### Degree of spin polarisation near the Fermi level, maximum atomic spin moment and density of states near the Fermi level across crystals that contain platinum

We now look at 6 crystals that contain platinum. Their degree of spin polarisation near the Fermi level, maximum atomic spin moment and density of states near the Fermi level, as given below, come from LDA calculations carried out in GPAW 26.7.0. Before these calculations, the structures were relaxed with a different method, rev-vdW-DF2. The mean atomic mass is simply worked out from the formula, so it is not a result of the calculations.

| crystal | mean atomic mass (u) | degree of spin polarisation (%) | max. spin moment of an atom (μB) | DOS within 0.2 eV of the Fermi level (states/eV per atom) |
|---|---|---|---|---|
| TiPtTe2Se2 (P-3m1) | 109.3 | 17.9 | 0.121 | 0.7 |
| TiVPtSe6 (P3m1) | 85.3 | 39.3 | 1.138 | 0.4 |
| VPtS4 (P-3m1) | 62.4 | 48.9 | 1.005 | 0.4 |
| HfVPtSe6 (P3m1) | 99.8 | 65.5 | 1.250 | 0.4 |
| VPtSe4 (P-3m1) | 93.7 | 74.4 | 1.262 | 0.5 |
| VPtSe3S (P3m1) | 85.8 | 76.2 | 1.241 | 0.5 |

There is a general tendency for the maximum atomic spin moment to be larger in crystals whose degree of spin polarisation near the Fermi level is higher. Not every pair follows this. Although VPtS4 has a higher degree of spin polarisation near the Fermi level than TiVPtSe6 (48.9 % against 39.3 %), its maximum atomic spin moment is smaller (1.005 μB against 1.138 μB). Among these crystals, VPtSe4 has the largest maximum atomic spin moment, at 1.262 μB, and TiPtTe2Se2 the smallest maximum atomic spin moment, at 0.121 μB.